### Density, formation energy and volume per atom across crystals of space group C2/m

Calculations with PBE in VASP supplied the density, formation energy and volume per atom shown for the 11 crystals of space group C2/m in this table. Because PBE usually overestimates volumes slightly, the densities it gives are slightly too low.

```
crystal     density (g/cm³)  formation energy (eV/atom)  volume per atom (Å³)
Ti4CN3                5.236                       −1.55                   9.7
MgZnGeO4              4.657                       −1.86                  11.5
Co2Pd                 9.890                        0.08                  12.6
TaW3Si8               9.505                       −0.35                  13.9
YTaO4                 5.947                       −3.23                  15.5
Pd3Bi2Se2             9.335                       −0.36                  22.7
HfTiSn2S8             4.283                       −0.83                  23.3
In2Ag3Bi2             9.358                        0.08                  24.6
Ag2IBr                6.457                       −0.33                  27.2
In2Sn5                6.947                        0.04                  28.1
Sr4ScNbSe8            4.521                       −1.52                  29.4
```

No crystal here exceeds Co2Pd in density, and none falls below HfTiSn2S8, whose value of 4.283 g/cm³ compares with 9.890 g/cm³ for Co2Pd. The density and the formation energy move largely in step, and a higher formation energy is found mostly among the crystals whose density is higher. Compare YTaO4 with HfTiSn2S8. The former has the higher density, 5.947 g/cm³ against 4.283 g/cm³, but its formation energy is lower, −3.23 eV/atom against −0.83 eV/atom.